Here we have 14 crystals that contain tellurium, and for each one the elastic constant C12, density and transverse speed of sound were calculated with PET-OMAD-S, using UPET.

\begin{tabular}{lrrrr}
\hline
crystal & structure & C12 (GPa) & density (g/cm³) & transverse speed of sound (km/s) \\
\hline
Hg2TeS & R3m & 34.80 & 7.792 & 1.23 \\
CsLiTe & P4/nmm & 7.31 & 4.383 & 1.34 \\
ZnHg2Te3 & I-4m2 & 24.21 & 7.280 & 1.43 \\
Cd2TeS & R3m & 36.19 & 5.459 & 1.56 \\
Mg2AlAuTe4 & I-42m & 38.10 & 5.188 & 1.62 \\
InCuTeS & R3m & 50.52 & 5.489 & 1.64 \\
GaAgTe2 & I-42d & 39.32 & 5.988 & 1.70 \\
BaPdTe & I4\_1md & 31.26 & 7.169 & 1.78 \\
SrHfSb2Te2 & P4mm & 67.86 & 7.699 & 1.79 \\
SrAgTeF & P4/nmm & 35.08 & 6.491 & 1.80 \\
ZnPtTeSe & P4/mmm & 107.82 & 9.686 & 1.83 \\
LiGaTe2 & R-3m & 31.07 & 5.793 & 1.83 \\
ZnInPTe & R3m & 37.97 & 5.277 & 2.22 \\
Ge2TeS & R-3m & 35.95 & 5.676 & 2.70 \\
\hline
\end{tabular}

If you run down the column, ZnPtTeSe has the highest density at 9.686 g/cm³, and CsLiTe has the lowest at 4.383 g/cm³. If you try to line up the elastic constants C12 against the densities, no clear pattern comes out for these crystals. Keep in mind that the calculations say nothing about whether each crystal can be made, and some of these exist only on paper.